For 11 crystals of space group P6_3/mmc, the density and mean nearest-neighbour distance given here were calculated with revPBE, using VASP. The mean atomic mass is not a result of the calculations but follows directly from the formula.

```
crystal  density (g/cm³)  mean atomic mass (u)  mean nearest-neighbour distance (Å)
KZnP               2.888                  45.2                               2.7763
Zr2AlC             5.206                  55.4                               2.4976
Zr2InC             6.829                  77.3                               2.5387
Zr2SnC             7.060                  78.3                               2.5260
CaPb2              7.372                 151.5                               3.3741
Ni2Ge              8.634                  63.3                               2.4162
Zr2TlC             8.708                  99.7                               2.5454
Co2Ge              8.964                  63.5                               2.3877
Pt2Si3             9.608                  94.9                               2.4845
Pd2Ge             10.118                  95.2                               2.6278
Pt2Ge             15.779                 154.3                               2.6032
```

- Taken as a whole, the table shows a tendency for the density to be higher in crystals whose mean atomic mass is higher.
- CaPb2 goes against this trend. Its mean atomic mass is higher than that of Co2Ge, 151.5 u against 63.5 u. Yet its density is lower, 7.372 g/cm³ against 8.964 g/cm³.
- Even with heavier atoms, CaPb2 ends up less dense than Co2Ge, because its volume per atom of 34.1 Å³ exceeds the 11.8 Å³ of Co2Ge. Since density is mean atomic mass over volume per atom, the larger volume decides the outcome.
- Averaged over the 4 crystals that contain germanium, the density is 10.874 g/cm³, compared with 6.810 g/cm³ for the rest.